For 17 crystals of space group Amm2, the Poisson's ratio, transverse speed of sound, volume per atom and Young's modulus were calculated with PET-OMat-S, using UPET 0.3.1, and are given in the following table.

| crystal | Poisson's ratio | transverse speed of sound (km/s) | volume per atom (Å³) | Young's modulus (GPa) |
|---|---|---|---|---|
| Ta2WMoC4 | 0.25 | 3.8 | 11.0 | 468.0 |
| Co5Pd | 0.29 | 3.0 | 11.7 | 216.9 |
| Co5RhMo2 | 0.28 | 3.4 | 12.0 | 304.2 |
| Ni3Pd2RuSi3 | 0.34 | 2.9 | 12.6 | 190.3 |
| V2Co4Si3Ge | 0.38 | 2.7 | 12.8 | 131.9 |
| Mn3Ru3Ge2 | 0.33 | 2.5 | 13.6 | 151.3 |
| Fe2Ni2Pd3Pt | 0.29 | 2.5 | 13.6 | 189.3 |
| WMoSi3Ge | 0.20 | 4.1 | 14.0 | 354.9 |
| GaIn3N4 | 0.28 | 3.1 | 15.0 | 163.4 |
| ZrTiVSi3 | 0.28 | 3.7 | 15.6 | 169.8 |
| CuAuPt4Sn2 | 0.41 | 1.4 | 16.8 | 86.2 |
| TaNb2WMo | 0.38 | 2.1 | 17.3 | 156.8 |
| ZrNbIr2 | 0.34 | 2.3 | 17.5 | 198.9 |
| In12FeOs3 | 0.26 | 2.3 | 22.8 | 124.1 |
| Si5Ge2Sn | 0.23 | 3.5 | 22.9 | 113.3 |
| Cd3CoS4 | 0.33 | 2.2 | 24.0 | 56.6 |
| Al3GaSbAs3 | 0.25 | 2.9 | 25.3 | 88.0 |

The volume per atom ranges from 11.0 Å³ for Ta2WMoC4 to 25.3 Å³ for Al3GaSbAs3. The Young's modulus and the volume per atom tend to move in opposite directions across the table. The tendency does not hold for ZrNbIr2 and V2Co4Si3Ge. With a Young's modulus of 198.9 GPa, ZrNbIr2 exceeds V2Co4Si3Ge (131.9 GPa), but the volume per atom of ZrNbIr2, 17.5 Å³, is larger than that of V2Co4Si3Ge, 12.8 Å³. A further exception is WMoSi3Ge, whose Young's modulus of 354.9 GPa is higher than the 190.3 GPa of Ni3Pd2RuSi3, while its volume per atom of 14.0 Å³ is larger than that of Ni3Pd2RuSi3 (12.6 Å³). A mean volume per atom of 12.6 Å³ is found for the 3 crystals that contain palladium, and one of 17.2 Å³ for the rest.